Below are calculated values of transverse speed of sound and elastic constant C12 for 13 crystals that contain cobalt. The calculations used MACE-MPA-0 in MACE 0.3.16.

```
crystal,structure,transverse speed of sound (km/s),C12 (GPa)
Fe2Co3Ni3,P-4m2,3.188,137
NbCo6Si6,P6/mmm,4.000,139
AlCo4Ge3,R3,3.347,118
InFeCo2,P4/mmm,2.873,111
Ti2Co3Pt3,R-3m,3.092,164
Co3RhSi4,R3,4.057,152
Ta3Co2Cu,P4/mmm,1.944,151
CoCu,WC type,2.581,175
Co21Pt2B6,Fm-3m,3.102,188
CoPt,P4/mmm,2.679,111
Co4Ir,I4/mmm,3.130,96
Co4Ni3,I4/mmm,3.480,92
CoCuPt,I4mm,2.414,86
```

The transverse speed of sound is highest for Co3RhSi4, with 4.057 km/s. It is lowest for Ta3Co2Cu, with 1.944 km/s. Knowing the transverse speed of sound of a crystal in this table says little about its elastic constant C12. Co21Pt2B6 and Co4Ir are close in transverse speed of sound: 3.102 km/s and 3.130 km/s. In elastic constant C12 they are far apart: 188 GPa and 96 GPa.